Crystals that contain indium: density, volume per atom and minimum direct gap

What follows is a table of 6 crystals that contain indium together with their density, volume per atom and minimum direct gap. The values are not measured but calculated, using RPBE as implemented in SIESTA 5.4.2. The column of mean atomic masses is derived from the formulae and does not depend on the calculations.

| crystal | structure | mean atomic mass (u) | density (g/cm³) | volume per atom (Å³) | minimum direct gap (eV) |
|---|---|---|---|---|---|
| Sc3InO6 | R3 | 34.6 | 4.6 | 12.6 | 3.7 |
| GaInCu2O4 | P-3m1 | 47.0 | 5.8 | 13.4 | 0.7 |
| Ga3InN4 | Pm | 47.5 | 6.0 | 13.2 | 0.8 |
| AlIn2N3 | Cmc2_1 | 49.8 | 5.7 | 14.4 | 0.9 |
| AlIn3N4 | Pmm2 | 53.4 | 5.9 | 15.0 | 0.3 |
| In2CdO4 | spinel | 58.0 | 6.4 | 15.1 | 0.9 |

The mean atomic mass broadly follows the volume per atom, so that crystals whose volume per atom is larger tend to have a mean atomic mass that is higher too. The tendency does not hold everywhere. Compared with Ga3InN4, GaInCu2O4 has the larger volume per atom (13.4 Å³ against 13.2 Å³) but a mean atomic mass that is lower, 47.0 u against 47.5 u. Among these crystals the volume per atom is largest for In2CdO4, at 15.1 Å³, and smallest for Sc3InO6, at 12.6 Å³.